**Computed maximum atomic spin moment, shear modulus and transverse speed of sound for crystals of two elements**

We calculated the maximum atomic spin moment, shear modulus and transverse speed of sound of 6 crystals of two elements with PBEsol, using VASP 6.6.1, and collected the results in the table below.

```
crystal,max. spin moment of an atom (μB),shear modulus (GPa),transverse speed of sound (km/s)
VPd3 (Cu3Au type),1.284,98,2.996
CoSe2 (Pa-3),0.000,81,3.261
Gd2O3 (P-4m2),6.767,46,2.464
GaNi3 (Cu3Au type),0.258,85,3.028
Ti3Ni2 (P-3m1),0.561,32,2.353
MnCu3 (Cu3Au type),3.561,54,2.529
```

The shear modulus is highest for VPd3 (98 GPa) and lowest for Ti3Ni2 (32 GPa). Ordering the crystals by rising shear modulus puts them roughly in order of rising transverse speed of sound too. Compare VPd3 and CoSe2. The shear modulus is 98 GPa for VPd3 and 81 GPa for CoSe2, so VPd3 has the higher shear modulus. Still, its transverse speed of sound of 2.996 km/s is lower than the 3.261 km/s of CoSe2.